### Films with (100) faces and their computed mean nearest-neighbour distance and surface energy

We computed mean nearest-neighbour distance and surface energy with PBE in Quantum ESPRESSO for 13 films with (100) faces, and the table gives the results.

| crystal | crystal structure | film | mean nearest-neighbour distance (Å) | surface energy (J/m²) |
|---|---|---|---|---|
| Sc4AlN5(100) | C2/m | 13.6 Å | 2.095 | 3.32 |
| BiF3(100) | Pnma | 9.8 Å | 2.185 | 0.46 |
| NbAs2(100) | C2/m | 8.2 Å | 2.644 | 1.37 |
| WP(100) | Pnma | 5.8 Å | 2.442 | 2.19 |
| WMoSi4(100) | C2/m | 11.8 Å | 2.565 | 2.42 |
| RbCuTe(100) | P4/nmm | 7.1 Å | 2.881 | 0.10 |
| Cu5Pd(100) | C2/m | 6.3 Å | 2.570 | 1.41 |
| Sc2Al3GaN6(100) | C2/m | 9.1 Å | 1.975 | 2.26 |
| MgZnO2(100) | Pmn2_1 | 5.0 Å | 1.920 | 1.13 |
| ZrO2(100) | P4_2/nmc | 9.0 Å | 2.065 | 1.32 |
| Co2NiSi6(100) | I4/mmm | 5.7 Å | 2.304 | 1.62 |
| HfTiN(100) | Pmn2_1 | 7.9 Å | 2.064 | 2.39 |
| LaCu2Ge2(100) | I4/mmm | 4.2 Å | 2.565 | 1.19 |

There is no obvious pattern linking the surface energy to the mean nearest-neighbour distance in these results. The largest mean nearest-neighbour distance in the table belongs to RbCuTe(100) (2.881 Å), the smallest to MgZnO2(100) (1.920 Å).